### Crystals of space group Amm2 that contain arsenic: calculated band gap and lattice parameter c

For 12 crystals of space group Amm2 that contain arsenic, we calculated the band gap and lattice parameter c using LDA as implemented in GPAW, and the results are collected here.

| crystal | band gap (eV) | c (Å) |
|---|---|---|
| Al2In2SbAs3 | 0.00 | 11.850 |
| Al2In4B2Sb3As5 | 0.00 | 11.774 |
| Ga5In3As8 | 0.00 | 11.572 |
| Al2In4B2Sb7As | 0.00 | 12.154 |
| Al2In4B2SbAs7 | 0.23 | 11.543 |
| Al4SbAs3 | 0.74 | 11.510 |
| Al5In3As8 | 0.97 | 11.529 |
| Al3GaAsP3 | 1.14 | 10.962 |
| AlGa3AsP3 | 1.18 | 10.962 |
| Al4AsP3 | 1.18 | 10.967 |
| Al2Ga2AsP3 | 1.23 | 10.956 |
| Ga4AsP3 | 1.26 | 10.962 |

For the 6 crystals that contain indium, the band gap averages 0.20 eV. The other crystals average 1.12 eV. The band gap and the lattice parameter c broadly move in opposite directions: where the band gap is larger, the lattice parameter c is mostly smaller. Al4AsP3 and Al3GaAsP3 go against this trend: Al4AsP3 has the larger band gap of the two (1.18 eV against 1.14 eV), yet its lattice parameter c is larger (10.967 Å against 10.962 Å).